Crystals that contain scandium: elastic constant C13, elastic constant C33, volume per atom and elastic constant C12

The table covers 15 crystals that contain scandium. Its columns give the elastic constant C13, elastic constant C33, volume per atom and elastic constant C12, computed with PET-MAD-S 1.6+D3(BJ) in UPET.

```
crystal            C13 (GPa)  C33 (GPa)  volume per atom (Å³)  C12 (GPa)
ScSbTeSe2 (R3m)           22       58.1                27.237         22
MgScSe2I (I-4m2)          39       98.8                29.004         28
Sc4GaN5 (R3m)             94      264.6                13.662        107
ScAl2F9 (P4/mmm)          24      298.6                13.332         28
Y2ScInN4 (I-4m2)         109      334.5                13.254         89
Lu2ScInN4 (I-4m2)         98      345.1                12.431         81
YSc2InN4 (R3m)            85      375.3                12.263         96
Lu2ScInN4 (R3m)           88      384.4                12.357         92
ScAlGaN3 (I4mm)          155      390.4                 9.617         53
YSc2N3 (P-3m1)            76      390.9                12.233         80
YScAlN3 (P3m1)            81      428.7                11.226        124
YSc2AlN4 (R3m)            83      433.5                11.182        118
Sc4AlN5 (I4/mmm)         101      436.6                10.608         70
Sc2GaN3 (P-3m1)          106      439.8                10.510        138
YSc2Al2N5 (R-3m)          82      467.7                10.569        125
```

The largest volume per atom belongs to MgScSe2I, with 29.004 Å³. The smallest volume per atom belongs to ScAlGaN3, with 9.617 Å³. On the whole, a crystal with a higher elastic constant C33 has a smaller volume per atom. This is a tendency, not a law. Compare YSc2AlN4 and ScAlGaN3. YSc2AlN4 has the higher elastic constant C33, 433.5 GPa against 390.4 GPa. But its volume per atom, 11.182 Å³, is larger than the 9.617 Å³ of ScAlGaN3. For the 12 crystals that contain nitrogen, the volume per atom averages 11.659 Å³. For all the others it averages 23.191 Å³.

These results say nothing about whether each crystal can actually be made. Some of them exist only on paper.